# Density of states near the Fermi level, change in volume per atom and distance to the site's neighbours across point defects in crystals that contain hafnium

For 7 point defects in crystals that contain hafnium, we calculated the density of states near the Fermi level, change in volume per atom and distance to the site's neighbours with r2SCAN, using VASP 6.6.1, and collect the results here.

```
crystal   crystal structure                      defect  DOS within 0.4 eV of the Fermi level (states/eV per atom)  change in volume (%)  mean distance to neighbours (Å)
ZrHfTiN3               P3m1   V-doped, cell of 24 atoms                                                       0.39                 −1.87                             2.21
Zr3HfCN3               Pmmm  Mo-doped, cell of 32 atoms                                                       0.26                 −0.73                             2.34
ZrHfCN                  R3m                       25% O                                                       0.24                  0.10                             2.36
ZrHf3N4               Pm-3m   O-doped, cell of 32 atoms                                                       0.29                  0.22                             2.37
HfTa3C4               Pm-3m   P-doped, cell of 32 atoms                                                       0.30                  2.85                             2.42
Hf3CN2                 C2/c   F-doped, cell of 36 atoms                                                       0.24                  0.97                             2.45
HfTiSi2              Pmn2_1  As-doped, cell of 32 atoms                                                       0.33                  0.39                             2.66
```

Broadly, a larger distance to the site's neighbours goes with a larger change in volume per atom in this set. As-doped HfTiSi2 runs against this trend: its distance to the site's neighbours is larger than that of P-doped HfTa3C4 (2.66 Å against 2.42 Å), yet its change in volume per atom, at 0.39 %, is smaller than the 2.85 % of P-doped HfTa3C4. The largest change in volume per atom in the table belongs to P-doped HfTa3C4 (2.85 %), the smallest to V-doped ZrHfTiN3 (−1.87 %).